Here we collect 10 crystals with the rock-salt structure. For each one the table gives the Poisson's ratio, density, transverse speed of sound and longitudinal speed of sound, calculated with r2SCAN using the unnamed code.

| crystal | Poisson's ratio | density (g/cm³) | transverse speed of sound (km/s) | longitudinal speed of sound (km/s) |
|---|---|---|---|---|
| CeS | 0.24 | 6.22 | 3.02 | 5.17 |
| HfN | 0.25 | 13.80 | 3.55 | 6.11 |
| BaS | 0.26 | 4.24 | 2.47 | 4.32 |
| PbSe | 0.26 | 8.06 | 1.91 | 3.36 |
| PbS | 0.27 | 7.45 | 2.08 | 3.68 |
| ZnS | 0.27 | 4.99 | 3.30 | 5.85 |
| LaS | 0.29 | 5.56 | 2.76 | 5.04 |
| YS | 0.29 | 4.76 | 3.17 | 5.86 |
| LuS | 0.31 | 8.93 | 2.36 | 4.46 |
| TaN | 0.35 | 15.24 | 2.76 | 5.78 |

The highest density in the table belongs to TaN (15.24 g/cm³). The lowest density belongs to BaS (4.24 g/cm³). In this table there is no clear relation between density and Poisson's ratio. The mean density is 6.02 g/cm³ for the 7 crystals that contain sulfur and 12.37 g/cm³ for all others.